For 8 films that contain copper, we calculated the density of states near the Fermi level and work function with revPBE, using SIESTA, and gathered the results in the table. The atomic positions and cell shapes come from an earlier relaxation with PBE.

| crystal | crystal structure | film | DOS within 0.2 eV of the Fermi level (states/eV per atom) | work function (eV) |
|---|---|---|---|---|
| CuSe2(100) | Pnnm | 12.7 Å | 0.5 | 4.79 |
| Ni3Cu(10-10) | – | 9 Å, Cu at the surface | 1.6 | 4.72 |
| Al3CuIr(11-20) | P3m1 | 4.2 Å | 0.6 | 4.34 |
| Al4CuRu(11-20) | R-3m | 4.1 Å | 0.8 | 4.03 |
| CuAuSn8(100) | C222 | 10.0 Å | 0.5 | 3.99 |
| Cu5W(10-10) | P6_322 | 7.8 Å | 0.8 | 3.83 |
| ZnCu4(110) | I4/m | 12.3 Å | 0.3 | 3.81 |
| Hf4CuAu(100) | C2/m | 22.9 Å | 1.0 | 3.21 |

Sorting the crystals by work function does not bring any clear order to their densities of states near the Fermi level. CuSe2(100) has the largest work function in the table, at 4.79 eV, and Hf4CuAu(100) the smallest, at 3.21 eV.